The table below lists the maximum atomic spin moment and maximum gap near the Fermi level of 8 point defects in crystals that contain magnesium, as I calculated them with r2SCANh in VASP. The structures used here were relaxed beforehand with PBEsol.

| crystal | crystal structure | defect | max. spin moment of an atom (μB) | max. gap near the Fermi level (eV) |
|---|---|---|---|---|
| Mg3ZnO4 | R-3m | Zn vacancy, cell of 31 atoms | 0.24 | 4.773 |
| MgZnO2 | R-3m | N-doped, cell of 28 atoms | 0.39 | 3.042 |
| Mg2TiO4 | Imma | Mg-on-Ti antisite, cell of 28 atoms | 0.34 | 2.945 |
| Mg2SnO4 | spinel | V-doped, cell of 28 atoms | 0.93 | 2.866 |
| MgSe | zinc blende | In-doped, cell of 54 atoms | 0.24 | 2.557 |
| MgCdTe2 | P3m1 | Mg vacancy, cell of 35 atoms | 0.18 | 1.875 |
| MgZnTe2 | P3m1 | 11.1% In, −0.8% biaxial strain in the (0001) plane | 0.23 | 1.411 |
| MgHgTeSe | P3m1 | O interstitial, cell of 37 atoms | 0.00 | 0.773 |

The maximum gap near the Fermi level tends to grow with the maximum atomic spin moment, with some exceptions. The tendency does not hold for V-doped Mg2SnO4 and the Zn vacancy in Mg3ZnO4. The maximum atomic spin moment of V-doped Mg2SnO4 is larger (0.93 μB against 0.24 μB), but its maximum gap near the Fermi level (2.866 eV) is smaller than that of the Zn vacancy in Mg3ZnO4 (4.773 eV). A mean maximum gap near the Fermi level of 1.353 eV is found for the 3 crystals that contain tellurium, against 3.237 eV for the remaining ones.